## Minimum direct gaps of crystals that contain tin

This entry holds the minimum direct gaps of 11 crystals that contain tin, as calculated with GLLB-SC in GPAW. All structures had first been relaxed using HSE06. Unlike the other columns, the mean atomic mass is taken from the formula rather than calculated.

```
crystal                    minimum direct gap (eV)  mean atomic mass (u)
Li8ZrSnO8 (Amm2)                              6.27                  21.9
MgSnO3 (cubic perovskite)                     4.93                  38.2
TiSnO4 (I-4m2)                                4.92                  38.4
CaSnO3 (cubic perovskite)                     4.92                  41.4
BaSnF6 (R-3m)                                 9.36                  46.3
ZnSnO3 (R3c)                                  3.25                  46.4
SnO2 (rutile)                                 3.27                  50.2
BaSnO3 (cubic perovskite)                     3.37                  60.8
Ba2SnO4 (I4/mmm)                              5.66                  65.3
SnSe2 (I-42d)                                 2.70                  92.2
SnPb5S6 (C2/m)                                0.74                 112.3
```

The largest minimum direct gap in the table belongs to BaSnF6 (9.36 eV), the smallest to SnPb5S6 (0.74 eV). There is a tendency for the mean atomic mass to go down as the minimum direct gap goes up, with some exceptions. For BaSnF6 and MgSnO3 the order is different: BaSnF6 has the larger minimum direct gap (9.36 eV versus 4.93 eV), while its mean atomic mass (46.3 u) is higher than that of MgSnO3 (38.2 u). Taking the 3 crystals that contain barium separately, their mean minimum direct gap comes to 6.13 eV, while the others average 3.88 eV.